Using GPAW 26.7.0 with PBE, I obtained maximum atomic spin moment, mean nearest-neighbour distance and band gap for 10 single layers that contain iodine. These are listed in the table.

| crystal | max. spin moment of an atom (μB) | mean nearest-neighbour distance (Å) | band gap (eV) |
|---|---|---|---|
| MnI2 | 4.3 | 2.917 | 1.193 |
| CrI2 | 3.5 | 2.747 | 0.466 |
| FeI2 | 3.3 | 2.833 | 0.000 |
| Cr2I3Br3 | 2.8 | 2.611 | 1.337 |
| Fe2AsI | 2.5 | 2.513 | 0.000 |
| Co2ICl3 | 2.4 | 2.499 | 0.000 |
| Co2I3Cl | 2.3 | 2.633 | 0.000 |
| CoICl | 2.2 | 2.455 | 0.000 |
| NiI2 | 1.3 | 2.747 | 0.415 |
| VIBrO | 1.0 | 2.152 | 0.748 |

The mean band gap is 0.000 eV for the 3 crystals that contain chlorine and 0.594 eV for those that do not. No clear connection between the maximum atomic spin moment and the band gap shows up in these results.